## Table of minimum direct gaps for crystals of space group C2/m

The values below are minimum direct gaps of 7 crystals of space group C2/m, computed with optB88-vdW as implemented in CP2K 2026.2. A prior relaxation with PBE+D3(BJ) provided the crystal structures for these calculations. The column for mean atomic mass is derived from the formula alone.

| crystal | minimum direct gap (eV) | mean atomic mass (u) |
|---|---|---|
| WMoSe4 | 1.22 | 99 |
| ZrHf2S6 | 1.02 | 71 |
| PtSn2Se2S4 | 0.83 | 80 |
| Zr2Cd2P3Cl3 | 0.80 | 61 |
| ZrHfS4 | 0.76 | 66 |
| Ti2Cd2P3Cl3 | 0.62 | 52 |
| Hf2Se3S | 0.54 | 104 |

The data give no sign of a clear connection between mean atomic mass and minimum direct gap. The largest minimum direct gap in the table belongs to WMoSe4 (1.22 eV), the smallest to Hf2Se3S (0.54 eV).